### Calculated band gap, formation energy and volume per atom of crystals that contain indium

For 11 crystals that contain indium, the table gives the band gap, formation energy and volume per atom as calculated with LDA in Quantum ESPRESSO.

```
crystal,structure,band gap (eV),formation energy (eV/atom),volume per atom (Å³)
InCu2Au,P-3m1,0.0,0.136,15.186
InAgAu3,P3m1,0.0,-0.047,19.142
Sc2AlGa2InN6,C2,2.2,-1.085,10.130
YInCu4,F-43m,0.0,-0.315,14.483
Al2InAsP4,P3m1,0.0,-0.214,21.511
InAg2Au,P-3m1,0.0,0.016,17.416
In2BSb3,I-4m2,0.0,0.287,27.499
ScIn3N4,Cm,0.8,-0.637,14.672
In4Bi3P,Amm2,0.0,0.044,26.467
Sc2AlIn3N6,C2/m,2.2,-0.993,11.096
GaIn3Te4,I422,0.0,-0.201,28.305
```

A larger volume per atom generally goes with a smaller band gap. Compare ScIn3N4 with YInCu4: the volume per atom is 14.672 Å³ and 14.483 Å³, so ScIn3N4 has the larger volume per atom. The band gap of ScIn3N4 (0.8 eV) is nevertheless larger than that of YInCu4 (0.0 eV). The largest volume per atom belongs to GaIn3Te4 (28.305 Å³), the smallest volume per atom to Sc2AlGa2InN6 (10.130 Å³). For the 3 crystals that contain scandium, the volume per atom averages 11.966 Å³, compared with 21.251 Å³ for all others.